For 17 crystals of space group P2, the longitudinal speed of sound, density, maximum zone-centre phonon frequency without LO shift and bulk modulus were calculated with UPET 0.3.1 at the PET-OMAD-S level. The results are given in the table.

| crystal | longitudinal speed of sound (km/s) | density (g/cm³) | max. phonon at Γ, no LO shift (cm⁻¹) | bulk modulus (GPa) |
|---|---|---|---|---|
| In7Cu2Ag2Au | 3.004 | 9.31 | 198 | 71.43 |
| ZnHg5SeS5 | 3.339 | 7.33 | 284 | 59.03 |
| Hf3WSi5Ge3 | 5.381 | 9.52 | 369 | 144.63 |
| Mg5ZnSeS5 | 5.544 | 2.62 | 372 | 56.49 |
| ZrTaNbSi6 | 6.715 | 6.60 | 375 | 153.07 |
| Zr3WSi5Ge3 | 6.090 | 7.09 | 381 | 136.70 |
| ZrTiWSi6 | 6.916 | 6.31 | 391 | 156.19 |
| ZrTaMoSi6 | 6.795 | 6.82 | 395 | 163.99 |
| HfTiWSi6 | 6.467 | 7.50 | 397 | 161.19 |
| ZrTaWSi6 | 6.408 | 7.94 | 397 | 169.11 |
| TiVWSi6 | 7.393 | 6.33 | 424 | 174.63 |
| TaAl2BiO8 | 6.296 | 7.58 | 791 | 184.56 |
| TaAl2SbO8 | 7.204 | 6.67 | 823 | 206.56 |
| CdHgW2O8 | 4.208 | 8.77 | 860 | 118.81 |
| ZnCdW2O8 | 4.825 | 7.93 | 871 | 132.19 |
| CaZnW2O8 | 4.689 | 6.97 | 884 | 114.33 |
| MgZnW2O8 | 5.486 | 7.39 | 887 | 146.77 |

The extremes of the longitudinal speed of sound are given by TiVWSi6 with 7.393 km/s at the upper end and by In7Cu2Ag2Au with 3.004 km/s at the lower end. A tendency is observed for the bulk modulus to be higher where the longitudinal speed of sound is higher. Not every pair fits. For ZrTiWSi6 the longitudinal speed of sound is 6.916 km/s and the bulk modulus is 156.19 GPa. For TaAl2BiO8 they are 6.296 km/s and 184.56 GPa. The bulk modulus of ZrTiWSi6 is lower, although its longitudinal speed of sound is higher. Averaged over the 8 crystals that contain silicon, the longitudinal speed of sound is 6.521 km/s. For the remaining crystals, the average is 4.955 km/s. The possibility of making all of these crystals is not shown by these calculations, and some of the crystals exist only on paper.